**Crystals that contain cobalt compared by net spin moments per atom**

The table lists net spin moments per atom for 8 crystals that contain cobalt, calculated at the r2SCAN level with VASP 6.6.1. Geometries come from an earlier relaxation with PBE+U. Mean atomic masses are taken from the formulas rather than computed.

```
crystal             mean atomic mass (u)  net moment per atom (μB)
Ba3Co2O5 (Immm)                    60.99                     0.000
KBa2Co3O6 (Fmm2)                   48.88                     0.180
CdCo3O4 (R-3c)                     44.15                     0.000
BaGaCoF7 (C2)                      39.90                     0.000
KCdCoF6 (Imma)                     36.05                     0.000
CoCu2SiO4 (Pmn2_1)                 34.76                     0.375
LiCoMoO4 (P4_122)                  32.26                     0.286
K2VCoF8 (Cmme)                     28.34                     0.361
```

A larger net spin moment per atom tends to go with a lower mean atomic mass. One departure: KBa2Co3O6 exceeds KCdCoF6 in net spin moment per atom (0.180 μB against 0.000 μB), while its mean atomic mass of 48.88 u is higher than the 36.05 u of KCdCoF6. A mean net spin moment per atom of 0.060 μB holds for the 3 crystals that contain barium, compared with 0.204 μB for the others.